Computed values of the mean nearest-neighbour distance, density of states near the Fermi level and work function are given for 14 films that contain tungsten. We used PBE within the unnamed code.

```
crystal	crystal structure	film	mean nearest-neighbour distance (Å)	DOS within 0.2 eV of the Fermi level (states/eV per atom)	work function (eV)
NbWMo2(010)	Cmm2	6.8 Å	2.716	1.02	4.69
TaW2Mo4(001)	–	10 Å, Ta at the surface	2.663	0.87	3.56
TaReW(10-10)	–	8 Å, Re at the surface	2.567	0.87	4.66
NbW2Mo4(001)	–	10 Å, Nb at the surface	2.664	0.86	3.42
WAs2(110)	C2/m	6.2 Å	2.550	0.66	4.74
Pt3W(100)	I4/mmm	7.8 Å	2.649	0.64	5.37
WMoC(100)	I-4m2	8.6 Å	2.082	0.63	4.32
WMoSi2Ge2(010)	Cm	9.8 Å	2.604	0.58	4.75
IrWO4(001)	P2_1/c	5.2 Å	1.888	0.58	5.75
WGe(001)	P2_13	5.0 Å	2.534	0.55	4.49
TaW2MoSi8(100)	–	9 Å, Ta at the surface	2.561	0.53	4.10
W2MoSi6(010)	Fmmm	11.8 Å	2.566	0.47	4.48
Ta3NbWC5(100)	–	9 Å, W at the surface	2.094	0.41	4.75
Ti3WC4(11-20)	R-3m	6.1 Å	2.036	0.41	3.87
```

In most cases, the crystals with a larger mean nearest-neighbour distance also have a higher density of states near the Fermi level. The trend does not hold for W2MoSi6(010) and WMoC(100). W2MoSi6(010) has a mean nearest-neighbour distance of 2.566 Å, which is larger than the 2.082 Å of WMoC(100). Its density of states near the Fermi level of 0.47 states/eV per atom is still lower than the 0.63 states/eV per atom of WMoC(100).

A similar mean nearest-neighbour distance does not imply a similar density of states near the Fermi level here. TaReW(10-10) and TaW2MoSi8(100) have mean nearest-neighbour distances of 2.567 Å and 2.561 Å but densities of states near the Fermi level of 0.87 states/eV per atom and 0.53 states/eV per atom. We separate the 3 crystals that contain carbon from the rest. Their mean density of states near the Fermi level is 0.48 states/eV per atom, against 0.69 states/eV per atom for the others.